The following table gives band gaps for 10 crystals that contain scandium. These are calculated values, obtained with GPAW 26.7.0 at the LDA level. Before these calculations, all structures had been relaxed using r2SCAN. Unlike the other columns, the mean atomic mass is fixed by the formula and not calculated.

| crystal | mean atomic mass (u) | band gap (eV) |
|---|---|---|
| ScAuSi (P-6m2) | 90.00 | 0.0 |
| ScAgSe2 (P2_12_12_1) | 77.69 | 0.7 |
| Sc2Hf2O7 (Fd-3m) | 50.81 | 2.3 |
| ScTaO4 (C2/m) | 48.32 | 3.5 |
| LaLuScAlO6 (R3) | 48.18 | 3.7 |
| CsRb2ScF6 (I4/m) | 46.28 | 5.7 |
| K3ScCl6 (Fm-3m) | 37.50 | 3.9 |
| Sc3Al2InN6 (C2) | 32.31 | 1.2 |
| YScAl2N4 (Pmmm) | 30.48 | 0.6 |
| KScTi2O6 (Amm2) | 27.58 | 2.4 |

In this table there is no clear relationship between mean atomic mass and band gap. Of the crystals listed, CsRb2ScF6 has the largest band gap (5.7 eV) and ScAuSi the smallest (0.0 eV).